**Volume per atom and elastic constant C44 of crystals that contain manganese**

The values in this table are volume per atom and elastic constant C44 for 6 crystals that contain manganese, calculated in VASP at the PBEsol level.

```
crystal           structure  volume per atom (Å³)  C44 (GPa)
KMnF3      cubic perovskite                  14.6      22.47
MnCr3AlGa              P4mm                  11.9     118.78
MgMn3C                Pm-3m                  11.4      60.45
MnPtSb         half-Heusler                  19.3      41.91
Mn2FeCo             Heusler                  10.8     159.47
MnO               rock salt                  10.2      62.45
```

The highest elastic constant C44 in the table belongs to Mn2FeCo (159.47 GPa), and the lowest to KMnF3 (22.47 GPa). If you compare elastic constants C44 and volumes per atom, the crystals with the higher elastic constants C44 mostly have the smaller volumes per atom. An example that does not fit is MnCr3AlGa against MgMn3C: 118.78 GPa against 60.45 GPa in elastic constant C44, but 11.9 Å³ against 11.4 Å³ in volume per atom, so the volume per atom of MnCr3AlGa is larger.